Using the unnamed code at the r2SCAN level, we calculated the mean nearest-neighbour distance, density of states near the Fermi level, work function and surface energy of 12 films that contain germanium. The values are listed below.

| crystal | crystal structure | film | mean nearest-neighbour distance (Å) | DOS within 0.2 eV of the Fermi level (states/eV per atom) | work function (eV) | surface energy (J/m²) |
|---|---|---|---|---|---|---|
| CoNiSiGe(010) | Pmc2_1 | 17.3 Å | 2.266 | 0.3 | 4.39 | 2.287 |
| CoCuGe2(100) | Pmn2_1 | 8.7 Å | 2.323 | 0.6 | 4.65 | 1.460 |
| Ti2NiIrGe2(100) | Pmn2_1 | 7.7 Å | 2.425 | 0.7 | 4.51 | 2.168 |
| LaCo2Ge(11-20) | R-3m | 8.1 Å | 2.430 | 1.1 | 3.38 | 1.435 |
| WSiGe(100) | I4mm | 4.9 Å | 2.503 | 0.4 | 4.89 | 2.265 |
| TiTaSi2Ge2(100) | C2 | 4.2 Å | 2.522 | 0.4 | 4.32 | 1.433 |
| WGe(001) | P2_13 | 7.5 Å | 2.524 | 0.5 | 4.31 | 1.797 |
| CaNiGe(100) | P4/nmm | 12.4 Å | 2.527 | 0.7 | 3.26 | 0.967 |
| TiSiGe(001) | C2/c | 6.5 Å | 2.547 | 0.9 | 3.94 | 1.828 |
| Y2Ni2Ge(100) | Immm | 6.1 Å | 2.550 | 0.7 | 3.43 | 1.456 |
| Sc5GeTe4(100) | I4/m | 4.6 Å | 2.767 | 0.7 | 3.53 | 0.777 |
| BaMg2Ge2(100) | I4/mmm | 6.9 Å | 2.805 | 0.5 | 3.54 | 0.972 |

Of the crystals in the table, WSiGe(100) has the largest work function (4.89 eV) and CaNiGe(100) the smallest work function (3.26 eV). On the whole, the surface energy is higher where the work function is larger.

Compare CoCuGe2(100) with CoNiSiGe(010): CoCuGe2(100) has the larger work function (4.65 eV against 4.39 eV) but the lower surface energy (1.460 J/m² against 2.287 J/m²). TiTaSi2Ge2(100) and TiSiGe(001) also go against the trend. The work function of TiTaSi2Ge2(100) is larger than that of TiSiGe(001) (4.32 eV and 3.94 eV respectively), but the surface energy of TiTaSi2Ge2(100), at 1.433 J/m², is lower than the 1.828 J/m² found for TiSiGe(001). For the 4 crystals that contain silicon, the mean work function comes to 4.38 eV. For all other crystals it is 3.83 eV.